# A computational survey of density of states near the Fermi level and work function in films with (100) faces

This table lists 11 films with (100) faces together with their density of states near the Fermi level and work function, each computed with LDA as implemented in VASP 6.6.1. The geometries used here were obtained from earlier relaxations with PBEsol.

```
crystal          crystal structure                    film  DOS within 0.2 eV of the Fermi level (states/eV per atom)  work function (eV)
WMoSi4(100)                   C2/m                  15.6 Å                                                        0.3                 4.7
SrNiCuAs2(100)               I-4m2                   6.2 Å                                                        0.6                 4.0
LaCeMg4Zn4(100)                  –  9 Å, Ce at the surface                                                        1.8                 3.6
ReMo2(100)                    Fmmm                   4.7 Å                                                        1.4                 4.4
Ti2SiGe(100)                  C2/m                   4.3 Å                                                        0.6                 3.9
TiSi2(100)                    Fddd                   3.6 Å                                                        0.7                 4.1
InAu3BiSb(100)              P2_1/m                  14.8 Å                                                        0.4                 4.5
AlCoPt(100)                   I4mm                   5.5 Å                                                        1.1                 4.8
Ti2CN(100)                    Pmmn                   9.0 Å                                                        0.4                 4.0
CaMnSi(100)                 P4/nmm                   9.7 Å                                                        0.8                 3.6
Hf3Ge2(100)                 P4/mbm                  10.7 Å                                                        0.9                 4.1
```

The work function and the density of states near the Fermi level do not appear to be related in any systematic way here.